Calculations with RPBE in SIESTA provided the volume per atom, density of states near the Fermi level and density for the 7 crystals that contain nickel in the following table. From the formula alone follows the mean atomic mass, so this column is not a calculated result.

```
crystal      structure  mean atomic mass (u)  volume per atom (Å³)  DOS within 0.2 eV of the Fermi level (states/eV per atom)  density (g/cm³)
Ni3PtSn4           R3m                 105.7                  18.5                                                      0.433              9.5
MgNiPCl          I-4m2                  37.4                  18.4                                                      0.819              3.4
Ni3RuSn4            R3                  94.0                  17.3                                                      0.525              9.0
Al4NiPt           I422                  60.3                  15.5                                                      0.407              6.5
TaNbAl4Ni2          Cm                  62.4                  15.1                                                      0.792              6.9
TiNiSi2           Pmmn                  40.7                  13.7                                                      0.373              4.9
Co2Ni2PtSi3         Pm                  64.3                  12.7                                                      0.696              8.4
```

The density of states near the Fermi level ranges from 0.373 states/eV per atom for TiNiSi2 to 0.819 states/eV per atom for MgNiPCl. Sorting the entries by density of states near the Fermi level gives no recognizable pattern in the volume per atom. RPBE usually gives volumes slightly larger than measured, and so densities slightly too low. A calculated result does not mean that a crystal can be made. Some entries here exist only on paper.